**Minimum direct gap, maximum zone-centre phonon frequency without LO shift and formation energy for crystals of space group P-3m1**

The table lists the minimum direct gap, maximum zone-centre phonon frequency without LO shift and formation energy of 6 crystals of space group P-3m1, calculated with r2SCAN in the unnamed code.

| crystal | minimum direct gap (eV) | max. phonon at Γ, no LO shift (cm⁻¹) | formation energy (eV/atom) |
|---|---|---|---|
| Cu3IBr2 | 0.7 | 136 | -0.20 |
| Mg3As2 | 1.7 | 292 | -0.77 |
| Ca2CdO3 | 3.3 | 506 | -2.58 |
| MgNb2Pb3O9 | 3.1 | 827 | -2.29 |
| Cs2PtC2 | 1.4 | 1829 | -0.23 |
| K2PtC2 | 1.1 | 1831 | -0.23 |

The minimum direct gap mostly falls as the formation energy rises, being smaller in crystals whose formation energy is higher.